## Sheets that contain selenium: mean nearest-neighbour distance and density of states near the Fermi level

The values in the table come from PBE+D3(BJ) calculations in GPAW 26.7.0 and give the mean nearest-neighbour distance and density of states near the Fermi level of 8 sheets that contain selenium.

| crystal | form | mean nearest-neighbour distance (Å) | DOS within 0.2 eV of the Fermi level (states/eV per atom) |
|---|---|---|---|
| Ta2Mo2Te5Se3 | single layer | 2.6774 | 0.419 |
| W3MoTe7Se | single layer | 2.7124 | 0.227 |
| YMoSe3 | 2 layers | 2.5484 | 0.481 |
| HfVSe4 | 2 layers | 2.5527 | 0.437 |
| ZrPtTe2Se2 | 2 layers | 2.6158 | 0.173 |
| ZrTeSe | 3 layers | 2.7473 | 0.249 |
| GeSe2 | 4 layers | 2.5686 | 0.268 |
| Ta2Nb2Se7S | single layer | 2.5509 | 0.592 |

The density of states near the Fermi level ranges from 0.173 states/eV per atom for ZrPtTe2Se2 to 0.592 states/eV per atom for Ta2Nb2Se7S. On the whole, the mean nearest-neighbour distance falls as the density of states near the Fermi level rises, with some exceptions. An exception is ZrTeSe: its density of states near the Fermi level of 0.249 states/eV per atom is higher than that of ZrPtTe2Se2 (0.173 states/eV per atom), while its mean nearest-neighbour distance of 2.7473 Å is larger than that of ZrPtTe2Se2 (2.6158 Å).